**Crystals of space group P-3m1: minimum direct gap and elastic constant C33**

This table contains 9 crystals of space group P-3m1 together with their minimum direct gap and elastic constant C33, each calculated with PBE as implemented in GPAW.

| crystal | minimum direct gap (eV) | C33 (GPa) |
|---|---|---|
| Cs2SnF6 | 5.5 | 23.60 |
| K2SnF6 | 5.3 | 43.84 |
| K2TiF6 | 4.9 | 48.26 |
| CsLi3S2 | 2.8 | 8.94 |
| KAgBr2 | 2.3 | 41.56 |
| Ca2NF | 1.6 | 153.43 |
| CaMg2Sb2 | 1.4 | 67.23 |
| In2O3 | 0.6 | 74.90 |
| Ge3TeS2 | 0.2 | 97.74 |

Of the crystals in the table, Ca2NF has the highest elastic constant C33 (153.43 GPa) and CsLi3S2 the lowest elastic constant C33 (8.94 GPa). In general, the minimum direct gap is smaller where the elastic constant C33 is higher. One deviation concerns K2SnF6 and CsLi3S2: with 43.84 GPa against 8.94 GPa, K2SnF6 has the higher elastic constant C33, yet its minimum direct gap, 5.3 eV, is larger than the 2.8 eV of CsLi3S2.